### Density of states near the Fermi level and work function of films with (110) faces that contain carbon

12 films with (110) faces that contain carbon listed. Their density of states near the Fermi level and work function were calculated with PBE, run in GPAW.

| crystal | crystal structure | film | DOS within 0.2 eV of the Fermi level (states/eV per atom) | work function (eV) |
|---|---|---|---|---|
| ZrTaC2(110) | P4/mmm | 9.2 Å | 0.230 | 3.432 |
| TaNbC2(110) | P4/mmm | 9.0 Å | 0.426 | 3.513 |
| Hf2NbC3(110) | – | 10 Å, Nb at the surface | 0.505 | 4.334 |
| TiTaC2(110) | P4/mmm | 8.8 Å | 0.251 | 3.796 |
| Mo6C5(110) | C2/m | 8.9 Å | 0.485 | 4.025 |
| Hf2TiC3(110) | – | 10 Å, Ti at the surface | 0.313 | 3.998 |
| TiNb2CN2(110) | I4mm | 6.6 Å | 0.437 | 3.117 |
| W2Si2GeC(110) | – | 9 Å, C at the surface | 0.551 | 4.353 |
| ZrTa2C3(110) | – | 10 Å, Zr at the surface | 0.342 | 2.905 |
| Nb2SiC(110) | P4/mmm | 9.7 Å | 0.523 | 4.620 |
| Ta2VC3(110) | – | 10 Å, V at the surface | 0.446 | 4.383 |
| HfNbC2(110) | P4/mmm | 9.1 Å | 0.236 | 3.523 |

Work function runs from 2.905 eV for ZrTa2C3(110) up to 4.620 eV for Nb2SiC(110). Density of states near the Fermi level and work function tend to rise together here. There are exceptions. One case that does not fit: TiNb2CN2(110) against TiTaC2(110). The density of states near the Fermi level of TiNb2CN2(110) is higher (0.437 states/eV per atom against 0.251 states/eV per atom). Its work function is smaller (3.117 eV against 3.796 eV).